Crystals that contain nitrogen compared by density and shortest interatomic distance

The following table gathers the density and shortest interatomic distance of 9 crystals that contain nitrogen. All values come from calculations with PBEsol, carried out in the unnamed code.

```
crystal  structure  density (g/cm³)  shortest distance (Å)
Mg2VN3      Cmc2_1              3.3                  1.765
BN        wurtzite              3.5                  1.559
Si3N4        Fd-3m              4.0                  1.776
Mg2NbN3       C2/c              4.2                  1.915
VN           P-6m2              6.5                  2.041
Mn3N2       I4/mmm              6.9                  1.857
Mn3N2        P-3m1              7.3                  1.874
Co4N         Pm-3m              8.4                  1.835
MoN          P-6m2              9.2                  2.166
```

- Of the crystals in the table, MoN has the largest shortest interatomic distance, 2.166 Å, and BN the smallest, 1.559 Å.
- We can see a general tendency here: where the density is higher, the shortest interatomic distance is mostly larger as well.
- Looking closely, Co4N and Mg2NbN3 do not fit the pattern. The density is 8.4 g/cm³ for Co4N and 4.2 g/cm³ for Mg2NbN3, while the shortest interatomic distance is 1.835 Å for Co4N and 1.915 Å for Mg2NbN3, so the shortest interatomic distance of Co4N is smaller.